For 10 films that contain indium, we calculate the surface energy, band gap and ionisation energy with PBEsol, running the calculations in VASP, and collect the results in the table below.

```
crystal           crystal structure   film  surface energy (J/m²)  band gap (eV)  ionisation energy (eV)
Sc5InN6(100)                   C2/m  9.5 Å                   2.77            0.5                    3.55
In3Sb2As(100)                 I-4m2  9.0 Å                   0.45            0.6                    4.61
In5As3N2(11-20)                 R3m  5.9 Å                   0.48            0.3                    4.88
GaInP2(11-20)                  P3m1  8.0 Å                   0.61            1.6                    5.43
GaInO3(10-10)              P6_3/mmc  5.8 Å                   0.90            1.3                    6.37
TaInSe2S2(001)               P2_1/c  6.3 Å                   0.31            0.8                    5.70
AlInB2Sb4(010)                   Cm  4.0 Å                   0.39            0.9                    5.10
In2AsP(110)                   I-42d  8.4 Å                   0.60            1.1                    5.08
AlGaInSb3(11-20)               P3m1  8.9 Å                   0.49            0.7                    4.69
Ga3In2Sb5(11-20)                R3m  8.9 Å                   0.46            0.6                    4.58
```

Between Sc5InN6(100), at 3.55 eV, and GaInO3(10-10), at 6.37 eV, lie the ionisation energies of all the other crystals. Where the band gap is larger, the ionisation energy tends to be higher too. With a band gap of 0.6 eV, Ga3In2Sb5(11-20) outranks In5As3N2(11-20) at 0.3 eV. Its ionisation energy, however, comes out lower: 4.58 eV for Ga3In2Sb5(11-20) against 4.88 eV for In5As3N2(11-20).